**Crystals of space group P4/mmm that contain iridium: mean nearest-neighbour distance and density of states near the Fermi level**

Each row is one of 11 crystals of space group P4/mmm that contain iridium. The mean nearest-neighbour distance and density of states near the Fermi level come from calculations with LDA. The program was GPAW 26.7.0.

<table>
<tr><th>crystal</th><th>mean nearest-neighbour distance (Å)</th><th>DOS within 0.2 eV of the Fermi level (states/eV per atom)</th></tr>
<tr><td>Al3Cu2Ir</td><td>2.541</td><td>0.333</td></tr>
<tr><td>Al2CoIr</td><td>2.479</td><td>0.355</td></tr>
<tr><td>Al4CoIr</td><td>2.452</td><td>0.376</td></tr>
<tr><td>Al4Ni2AgIr</td><td>2.544</td><td>0.419</td></tr>
<tr><td>NbAlIr2</td><td>2.618</td><td>0.454</td></tr>
<tr><td>HfIr</td><td>2.798</td><td>0.749</td></tr>
<tr><td>NbIr</td><td>2.764</td><td>0.785</td></tr>
<tr><td>IrRu</td><td>2.662</td><td>0.855</td></tr>
<tr><td>VIr</td><td>2.629</td><td>1.057</td></tr>
<tr><td>MnIr</td><td>2.566</td><td>1.104</td></tr>
<tr><td>Mn6NiIrN2</td><td>1.973</td><td>1.122</td></tr>
</table>

Do not look for a pattern between density of states near the Fermi level and mean nearest-neighbour distance here. The table shows none. MnIr and Mn6NiIrN2 have almost the same density of states near the Fermi level: 1.104 states/eV per atom and 1.122 states/eV per atom. Their mean nearest-neighbour distance differs clearly, 2.566 Å against 1.973 Å.